# Substitution energy and change in volume per atom of point defects in crystals that contain magnesium

16 point defects in crystals that contain magnesium. Columns: substitution energy and change in volume per atom. Values calculated with PET-OMAD-S, run in UPET.

\begin{tabular}{lrrrr}
\hline
crystal & crystal structure & defect & substitution energy (eV) & change in volume (\%) \\
\hline
LaMg2 & cubic Laves & Ag-doped, cell of 24 atoms & -0.46 & -1.80 \\
MgSnAsP & I2\_12\_12\_1 & Ga-doped, cell of 32 atoms & 0.00 & -1.38 \\
Mg2Cd & Cmcm & Zn-doped, cell of 36 atoms & 0.31 & -0.94 \\
Mg2Cd3Ag3 & P-6m2 & Ga-doped, cell of 24 atoms & 0.04 & -0.75 \\
MgHgS2 & R3m & Al-doped, +1.5\% biaxial strain in the (0001) plane, cell of 28 atoms & -1.75 & -0.71 \\
MgZn2CdS4 & P3m1 & Ag-doped, cell of 32 atoms & 1.59 & -0.66 \\
MgAl2 & I4\_1/amd & Si-doped, +1.5\% biaxial strain in the (001) plane, cell of 24 atoms & -0.03 & -0.59 \\
Mg3Zn5O8 & P3m1 & Al-doped, cell of 48 atoms & -0.30 & -0.24 \\
Mg3Sc & Cu3Au type & Li-doped, cell of 32 atoms & 0.40 & -0.22 \\
MgZrSb2 & R-3m & Sn-doped, cell of 28 atoms & 0.88 & -0.14 \\
BaMg2Bi2 & P-3m1 & Te-doped, cell of 30 atoms & -1.00 & -0.11 \\
NaMgAs & P4/nmm & S-doped, cell of 24 atoms & -0.89 & 0.24 \\
Mg2AgPd & Cmmm & Hg-doped, +1.2\% biaxial strain in the (110) plane, cell of 32 atoms & -0.24 & 0.44 \\
Mg2Si2AsP3 & C2 & Te-doped, cell of 64 atoms & 0.23 & 0.74 \\
Mg2Zn2TeS3 & Amm2 & Ga-doped, cell of 32 atoms & 0.90 & 0.75 \\
MgZn2 & P6\_3/mmc & In-doped, cell of 36 atoms & 0.56 & 0.82 \\
\hline
\end{tabular}

No clear relation between substitution energy and change in volume per atom in this table. Range of change in volume per atom: from -1.80 % for Ag-doped LaMg2 to 0.82 % for In-doped MgZn2.

All defects are neutral, and defect energies are given for exchange of atoms with the pure elements.